# Table of volume per atom and isotopically pure lattice thermal conductivity at 300 K for crystals of space group I4_1/a

This table holds calculated volume per atom and isotopically pure lattice thermal conductivity at 300 K for 8 crystals of space group I4_1/a, obtained with PBEsol in the unnamed plane-wave code.

| crystal | volume per atom (Å³) | lattice thermal conductivity at 300 K, single isotopes (W/(m K)) |
|---|---|---|
| LuVO4 | 11.19 | 6 |
| ScVO4 | 10.28 | 5 |
| SrMoO4 | 14.36 | 3 |
| SrWO4 | 14.41 | 3 |
| BaMoO4 | 16.36 | 2 |
| CaWO4 | 12.79 | 2 |
| BaWO4 | 16.44 | 2 |
| MoPbO4 | 14.71 | 1 |

For volume per atom, the extremes were BaWO4 at 16.44 Å³ and ScVO4 at 10.28 Å³. On the whole, the isotopically pure lattice thermal conductivity at 300 K fell as the volume per atom rose, though not in every case. A counterexample was SrWO4 compared with CaWO4. Its volume per atom of 14.41 Å³ exceeded the 12.79 Å³ of CaWO4, but its isotopically pure lattice thermal conductivity at 300 K of 3 W/(m K) was higher than the 2 W/(m K) of CaWO4. The volume per atom increased steadily along CaWO4 12.79 Å³, SrWO4 14.41 Å³, BaWO4 16.44 Å³, where only one element changed down its group.